For 7 crystals of space group P3m1, densities of states near the Fermi level were computed with r2SCAN+rVV10, using VASP, and are collected below. The geometries used here come from an earlier relaxation with rev-vdW-DF2. The mean atomic mass follows from the formula alone and is not an output of the runs.

| crystal | DOS within 0.2 eV of the Fermi level (states/eV per atom) | mean atomic mass (u) |
|---|---|---|
| AlTlPN | 0.423 | 69.1 |
| HfTeSe | 0.116 | 128.4 |
| GaInB2N4 | 0.553 | 32.8 |
| CdSiSbCl | 0.498 | 74.4 |
| NbMoSeS3 | 0.449 | 60.7 |
| ZrTeSe | 0.153 | 99.3 |
| TiTeSe | 0.341 | 84.8 |

GaInB2N4 has the highest density of states near the Fermi level of the set, 0.553 states/eV per atom, while the lowest density of states near the Fermi level is that of HfTeSe, 0.116 states/eV per atom. There is a general tendency for a higher mean atomic mass to come with a lower density of states near the Fermi level. Compared with AlTlPN, CdSiSbCl has a higher mean atomic mass, 74.4 u against 69.1 u, and nevertheless a higher density of states near the Fermi level, 0.498 states/eV per atom against 0.423 states/eV per atom. Down one group of the periodic table: TiTeSe 0.341 states/eV per atom, ZrTeSe 0.153 states/eV per atom, HfTeSe 0.116 states/eV per atom. The density of states near the Fermi level goes down with each step.